The table lists elastic constant C12, elastic constant C11 and lattice parameter a for 12 crystals with the rock-salt structure. All values were calculated with PBEsol in GPAW 26.7.0.

```
crystal  C12 (GPa)  C11 (GPa)  a (Å)
KI             3.5       29.8  6.992
LaSb          14.1      145.1  6.449
SrSe          14.9      107.7  6.208
YSb           16.8      165.6  6.111
LuTe          14.6      192.6  5.947
ScSb          23.1      173.1  5.797
YSe           22.1      220.4  5.684
YP            27.1      222.6  5.601
SnP           31.6      188.7  5.510
ScSe          25.3      226.9  5.392
LuS           24.8      291.4  5.311
PtSe          82.3      295.3  5.212
```

On the whole, elastic constant C12 runs against lattice parameter a: where the lattice parameter a is larger, the elastic constant C12 tends to be lower. Compare YP with LuS. YP has the larger lattice parameter a, 5.601 Å against 5.311 Å, and still its elastic constant C12 of 27.1 GPa is higher than the 24.8 GPa of LuS. The elastic constant C12 decreases step by step along ScSb 23.1 GPa, YSb 16.8 GPa, LaSb 14.1 GPa, in which a single element moves down its group. The elastic constant C12 is highest for PtSe and lowest for KI, at 82.3 GPa and 3.5 GPa respectively.